# Computed band gaps across crystals that contain fluorine

Calculations with WC in Quantum ESPRESSO 7.5 give the band gaps shown here. The set holds 15 crystals that contain fluorine. Each crystal structure was first relaxed with PBEsol, then used in these calculations. The calculations do not give the mean atomic mass. It follows directly from the formula. Measured band gaps are usually larger than those calculated with WC.

```
crystal          structure  mean atomic mass (u)  band gap (eV)
NaFeF3                Cmcm                 27.17          0.000
KSnF3     cubic perovskite                 42.96          1.507
AgHF2                 R-3m                 36.72          1.462
FeF3                  R-3c                 28.21          1.894
CaLiAlF6             P-31m                 20.89          2.578
CaLiAlF6             P-31c                 20.89          7.806
CaLiAlF6              P312                 20.89          7.794
V6O7F5                Amm2                 28.48          0.000
Lu2YF9               P-3m1                 50.82          7.557
CaPdF6                 R-3                 32.56          2.195
RbF              rock salt                 52.23          5.713
BaBrF               P4/nmm                 78.74          4.652
KCrF3     cubic perovskite                 29.62          0.000
Rb2KVF6              Fm-3m                 37.50          0.000
AlF3                  R-3c                 20.99          7.793
```

CaLiAlF6 (P-31m) and AlF3 have nearly the same mean atomic mass, 20.89 u and 20.99 u. Their band gap differs clearly: 2.578 eV against 7.793 eV. No clear link between mean atomic mass and band gap appears here. Of the crystals listed, 4 contain aluminium. On average their band gap is 6.493 eV, against 2.271 eV for the rest.